Quantum ESPRESSO 7.5 was used with PBEsol to calculate the density of states near the Fermi level, density, formation energy and volume per atom of 15 crystals that contain lanthanum. The table gives the results.

```
crystal,structure,DOS within 0.2 eV of the Fermi level (states/eV per atom),density (g/cm³),formation energy (eV/atom),volume per atom (Å³)
Ca3La3Sn2,Pmmm,1.0,5.251,-0.44,30.6
LaAl,Cmcm,1.1,4.890,-0.32,28.2
La3ScN,Pm-3m,1.1,5.982,-0.54,26.4
LaMgGa,P-6m2,1.0,5.205,-0.37,24.8
LaGaHg,P-6m2,0.8,9.332,-0.61,24.3
BaLaAg4,F-43m,0.8,8.402,-0.13,23.3
NaLaTi2S6,P4/mmm,0.2,3.620,-1.43,20.6
La2MnCoSi2,P-4m2,0.9,6.421,-0.61,19.3
NaLaPb2O6,P4/mmm,0.2,7.498,-1.60,14.9
LaTaZn2N4,I-4m2,0.0,8.150,-0.58,12.9
NaLaTa2O6,P4/mmm,0.3,8.059,-2.83,12.8
RbLaTiNbO6,F-43m,0.2,6.143,-2.93,12.5
LaCuO3,R-3c,0.3,7.360,-2.10,11.3
La2VAlO6,P4/mmm,0.2,6.727,-3.19,11.2
LaB6,Pm-3m,0.1,4.798,-0.56,10.1
```

In density, LaGaHg leads the table with 9.332 g/cm³. NaLaTi2S6 comes last with 3.620 g/cm³. No clear trend links the formation energy to the density in these crystals.